## Crystals of three elements compared by volume per atom, transverse speed of sound and density of states near the Fermi level

For 11 crystals of three elements the table gives volume per atom, transverse speed of sound and density of states near the Fermi level. The numbers were calculated with PBEsol, run in SIESTA.

| crystal | structure | volume per atom (Å³) | transverse speed of sound (km/s) | DOS within 0.2 eV of the Fermi level (states/eV per atom) |
|---|---|---|---|---|
| BaFeO3 | cubic perovskite | 11.875 | 3.91 | 0.2 |
| HfMoN2 | P-3m1 | 10.732 | 4.19 | 0.3 |
| YAg3B | Pm-3m | 17.385 | 2.15 | 0.4 |
| CrWO6 | P4/mmm | 12.735 | 4.70 | 0.4 |
| AgInTe2 | P4/mmm | 26.314 | 1.87 | 0.4 |
| La3InN | Pm-3m | 26.387 | 2.61 | 0.5 |
| AgInTe2 | R-3m | 26.309 | 1.82 | 0.6 |
| AlIn2Sb3 | P-3m1 | 26.310 | 1.49 | 0.6 |
| HfCrMo2 | P2/m | 15.506 | 2.58 | 0.9 |
| La3SnO | Pm-3m | 25.244 | 2.32 | 0.9 |
| HfCoSi | half-Heusler | 15.686 | 2.33 | 1.6 |

Crystals with a larger volume per atom tend to have a lower transverse speed of sound, though not in every case. La3InN breaks this: its volume per atom is larger than that of YAg3B, 26.387 Å³ against 17.385 Å³, yet its transverse speed of sound is higher, 2.61 km/s against 2.15 km/s. The highest transverse speed of sound belongs to CrWO6, at 4.70 km/s, and the lowest transverse speed of sound to AlIn2Sb3, at 1.49 km/s. Split the table: the 3 crystals that contain oxygen average 3.64 km/s in transverse speed of sound, the remaining ones 2.38 km/s.